## Formation energy, band gap and mean nearest-neighbour distance across a set of crystals of three elements

Each row of the table is one of 16 crystals of three elements. The columns hold formation energy, band gap and mean nearest-neighbour distance. These were obtained from calculations with PBEsol+D3(BJ) in SIESTA 5.4.2.

| crystal | formation energy (eV/atom) | band gap (eV) | mean nearest-neighbour distance (Å) |
|---|---|---|---|
| GaIn4As5 (Imm2) | −0.171 | 0.0 | 2.5561 |
| MgSnN2 (P3m1) | −0.537 | 0.0 | 2.0503 |
| In5Sb2As3 (Cm) | −0.080 | 0.0 | 2.6623 |
| HgCdSe2 (P-4m2) | −0.281 | 0.0 | 2.6075 |
| HgCdTe2 (P3m1) | −0.119 | 0.2 | 2.7900 |
| Ca2ZnN2 (I4/mmm) | −1.116 | 0.5 | 2.0415 |
| Cd2HgS3 (P3m1) | −0.570 | 0.6 | 2.5113 |
| SrBi2O6 (P-31m) | −1.402 | 0.9 | 2.1929 |
| CsPbCl3 (cubic perovskite) | −1.763 | 1.7 | 3.0208 |
| Ca4TeSe3 (Pm-3m) | −2.067 | 1.8 | 2.9572 |
| Zn5SeS4 (I-4m2) | −0.765 | 2.1 | 2.3289 |
| Mg5CdTe6 (Pm) | −0.661 | 2.2 | 2.7723 |
| CsPbF3 (cubic perovskite) | −2.656 | 2.6 | 2.5887 |
| Si3GeO8 (Cmmm) | −2.571 | 3.6 | 1.7844 |
| LaLuO3 (P2_1/m) | −3.744 | 3.8 | 2.2318 |
| LuOF (R-3m) | −4.021 | 5.1 | 2.2548 |

- In this table, a larger band gap tends to go with a lower formation energy. The tendency has exceptions.
- Mg5CdTe6 and SrBi2O6 are an example of an exception. Although the band gap of Mg5CdTe6 is larger, at 2.2 eV against 0.9 eV, its formation energy is higher, at −0.661 eV/atom against −1.402 eV/atom.
- Another exception is HgCdTe2 compared with MgSnN2. HgCdTe2 has the larger band gap, at 0.2 eV against 0.0 eV. Its formation energy is nonetheless higher, at −0.119 eV/atom against −0.537 eV/atom.
- Of the crystals in the table, 4 contain oxygen. Their mean band gap is 3.4 eV. For the rest the mean is 1.0 eV.

PBEsol+D3(BJ) usually gives band gaps that are smaller than measured ones.